**The elastic constant C13, formation energy and minimum optical phonon frequency of crystals of space group P4/mmm that contain bismuth**

The table below collects the elastic constant C13, formation energy and minimum optical phonon frequency of 9 crystals of space group P4/mmm that contain bismuth, all of which were calculated with MACE-MPA-0 in MACE.

```
crystal	C13 (GPa)	formation energy (eV/atom)	min. optical phonon at Γ (cm⁻¹)
NaNdBiI	15.7	-1.02	47
InTlBi2	22.8	0.03	34
ZnSiBi2	47.0	0.37	28
Sc2BiBrO4	41.2	-2.55	28
LiPt4Bi2P	24.0	-0.24	-55
Sr2AlBiO6	69.3	-2.32	-79
LiPd4Bi2P	20.7	-0.26	-95
KHf2BiO6	103.0	-2.77	-160
LiTi2BiO6	117.0	-2.49	-250
```

Of all the crystals listed, LiTi2BiO6 shows the highest elastic constant C13 (117.0 GPa), while the lowest elastic constant C13 belongs to NaNdBiI (15.7 GPa). On the whole, crystals with a higher elastic constant C13 tend to have a lower minimum optical phonon frequency, although the tendency is not without exceptions. ZnSiBi2 runs against this tendency: its elastic constant C13 of 47.0 GPa is higher than that of LiPd4Bi2P (20.7 GPa), yet its minimum optical phonon frequency, 28 cm⁻¹, is higher than the -95 cm⁻¹ found for LiPd4Bi2P. The phonon frequencies listed in the table follow the usual convention, by which an imaginary frequency is given as a negative number, and the presence of such a mode means that the structure is unstable in this form.